**Table of elastic constant C44, bulk modulus, Young's modulus and mean nearest-neighbour distance for crystals of three elements**

The table below lists the elastic constant C44, bulk modulus, Young's modulus and mean nearest-neighbour distance of 6 crystals of three elements. All values were calculated with r2SCAN in GPAW.

| crystal | C44 (GPa) | bulk modulus (GPa) | Young's modulus (GPa) | mean nearest-neighbour distance (Å) |
|---|---|---|---|---|
| CsPbCl3 (cubic perovskite) | 5.44 | 25.4 | 28.0 | 3.07 |
| TiSiC2 (P3m1) | 53.91 | 192.9 | 233.6 | 1.92 |
| LiTaRu2 (Heusler) | 63.78 | 200.5 | 186.8 | 2.64 |
| TlPbI3 (cubic perovskite) | 2.46 | 17.5 | 17.5 | 3.40 |
| TaFeSb (half-Heusler) | 82.78 | 187.7 | 250.0 | 2.56 |
| ZnHgSe2 (P3m1) | 16.80 | 54.9 | 51.5 | 2.51 |

I found that a higher Young's modulus usually went together with a smaller mean nearest-neighbour distance. The trend was broken by LiTaRu2 and ZnHgSe2: although the Young's modulus of LiTaRu2 (186.8 GPa) was higher than that of ZnHgSe2 (51.5 GPa), its mean nearest-neighbour distance (2.64 Å) was larger than that of ZnHgSe2 (2.51 Å). TlPbI3 came out with the largest mean nearest-neighbour distance, 3.40 Å, and TiSiC2 with the smallest mean nearest-neighbour distance, 1.92 Å.